# Crystals of space group R3m that contain phosphorus: density, volume per atom and band gap

The table lists the density, volume per atom and band gap of 8 crystals of space group R3m that contain phosphorus. All values were calculated with r2SCAN in VASP.

```json
[
  {"crystal": "GaInSbP", "density (g/cm³)": 5.14, "volume per atom (Å³)": 27.229, "band gap (eV)": 0.3},
  {"crystal": "Ga5Sb2P3", "density (g/cm³)": 4.84, "volume per atom (Å³)": 23.521, "band gap (eV)": 0.0},
  {"crystal": "B5Sb2P3", "density (g/cm³)": 4.57, "volume per atom (Å³)": 14.177, "band gap (eV)": 0.4},
  {"crystal": "CuGeP2", "density (g/cm³)": 4.43, "volume per atom (Å³)": 18.555, "band gap (eV)": 0.0},
  {"crystal": "Al3GaSb3P", "density (g/cm³)": 4.22, "volume per atom (Å³)": 26.890, "band gap (eV)": 0.7},
  {"crystal": "CsScPBr", "density (g/cm³)": 4.01, "volume per atom (Å³)": 29.915, "band gap (eV)": 2.1},
  {"crystal": "Al5Sb2P3", "density (g/cm³)": 3.28, "volume per atom (Å³)": 23.844, "band gap (eV)": 0.6},
  {"crystal": "Al4PN3", "density (g/cm³)": 3.03, "volume per atom (Å³)": 12.397, "band gap (eV)": 0.0}
]
```

Swapping one element for the next one down its group does not move the band gap the same way each time: B5Sb2P3 0.4 eV, Al5Sb2P3 0.6 eV, Ga5Sb2P3 0.0 eV. As a rule, a larger band gap comes with a larger volume per atom here, with some exceptions. Compare B5Sb2P3 and Ga5Sb2P3. The band gap is 0.4 eV for B5Sb2P3 and 0.0 eV for Ga5Sb2P3, so B5Sb2P3 has the larger band gap. Still, its volume per atom of 14.177 Å³ is smaller than the 23.521 Å³ of Ga5Sb2P3.